**Crystals that contain arsenic: minimum direct gaps**

This table summarises the minimum direct gaps of 19 crystals that contain arsenic. The values are not measured but were calculated with LDA in CP2K 2026.2. Prior to these calculations, all structures were relaxed with PBEsol. Unlike the other quantities, the mean atomic mass is not calculated but derived from the chemical formula.

```
crystal       structure  minimum direct gap (eV)  mean atomic mass (u)
AlGa2AsP2            Cm                    1.515                 50.55
ScAlIn2As4         P3m1                    0.458                 75.16
Al2Ga4SbAs4P         C2                    0.493                 65.44
Ga2AsP            F-43m                    0.808                 61.34
PbSbAsO6           P312                    2.281                 55.54
MgGeAs2           I-42d                    0.604                 61.69
K3Cu3As2           R-3m                    1.216                 57.22
AlGa2As3           P3m1                    0.529                 65.20
Al2In2As3P           Cm                    0.711                 67.42
Al6As5P              Cm                    1.759                 47.29
Al3BAs4            Amm2                    0.423                 48.93
Al2InAs3           C222                    0.974                 65.59
Al2GaAs3          I-4m2                    1.127                 58.08
GaAs           wurtzite                    0.161                 72.32
Al3In2As5          Imm2                    0.777                 68.52
Al3AsP2            P3m1                    2.288                 36.30
GaAl3As4           Amm2                    0.987                 56.29
Al3SbAs2           P3m1                    0.356                 58.76
Cu6Hg3As4S12         R3                    0.322                 66.70
```

The minimum direct gap is largest for Al3AsP2, at 2.288 eV, and smallest for GaAs, at 0.161 eV. As a rule, though with some exceptions, the crystals with a higher mean atomic mass are those with a smaller minimum direct gap. One departure concerns Al2InAs3 and Al3BAs4. With a mean atomic mass of 65.59 u, Al2InAs3 exceeds Al3BAs4 (48.93 u), while its minimum direct gap, at 0.974 eV, is larger than that of Al3BAs4, at 0.423 eV. Another such case is that of Al3In2As5 and Al3SbAs2. The mean atomic mass of Al3In2As5, 68.52 u, is higher than that of Al3SbAs2, 58.76 u, whereas the minimum direct gap of Al3In2As5 (0.777 eV) is larger than that of Al3SbAs2 (0.356 eV). Although the mean atomic mass of PbSbAsO6 (55.54 u) is close to that of GaAl3As4 (56.29 u), their minimum direct gap differs markedly: 2.281 eV against 0.987 eV.